Table of band gaps for crystals that contain titanium

The 10 crystals that contain titanium in the table come with their band gaps. These are G0W0@LDA results from ABINIT. Structure relaxation was done separately, with PBEsol. Note on the mass column: these values come from the formulas, not from the calculations.

| crystal | structure | mean atomic mass (u) | band gap (eV) |
|---|---|---|---|
| TiO2 | P4_2/mnm | 26.6 | 3.190 |
| CaTiO3 | R3m | 27.2 | 4.127 |
| TiGeO3 | P4mm | 33.7 | 3.276 |
| SrTiO3 | P4mm | 36.7 | 3.452 |
| SrTiO3 | R3m | 36.7 | 3.534 |
| BaTiO3 | Amm2 | 46.6 | 3.802 |
| BaTiO3 | P4mm | 46.6 | 3.379 |
| HfTiO4 | P-4m2 | 48.4 | 3.996 |
| TiNiGe | half-Heusler | 59.7 | 0.980 |
| PbTiO3 | Amm2 | 60.6 | 3.365 |

In these crystals, mean atomic mass and band gap do not appear to be related in any clear way. The largest band gap in the table belongs to CaTiO3, at 4.127 eV. The smallest belongs to TiNiGe, at 0.980 eV. The mean atomic mass of TiNiGe (59.7 u) is close to that of PbTiO3 (60.6 u). The band gap, however, is 0.980 eV for TiNiGe and 3.365 eV for PbTiO3.